## Films with (100) faces and their calculated work function and density of states near the Fermi level

Each row is one of 7 films with (100) faces, and the columns give the work function and density of states near the Fermi level. The numbers are calculated, using WC as implemented in GPAW 26.7.0. The geometry of each crystal comes from an earlier relaxation with PBEsol.

```
crystal       crystal structure                     film  work function (eV)  DOS within 0.2 eV of the Fermi level (states/eV per atom)
Au3Pd(100)               I4/mmm                    8.1 Å                 5.2                                                        0.3
MnP(100)                   Pnma                    7.7 Å                 4.9                                                        0.8
TiAl3(100)               I4/mmm                    7.6 Å                 4.4                                                        0.7
TiGe2(100)                 Fddd                    8.7 Å                 4.0                                                        0.6
ZrTiSi2(100)             Pmn2_1                    5.6 Å                 3.9                                                        0.5
NaZnSb(100)                   –  11 Å, Na at the surface                 3.5                                                        0.1
FeCo(100)                  Cmmm                    6.9 Å                 3.5                                                        1.1
```

If you scan the density of states near the Fermi level column, the top value belongs to FeCo(100) with 1.1 states/eV per atom and the bottom value to NaZnSb(100) with 0.1 states/eV per atom. The work function and the density of states near the Fermi level seem unrelated for these crystals, at least in any way the table makes clear.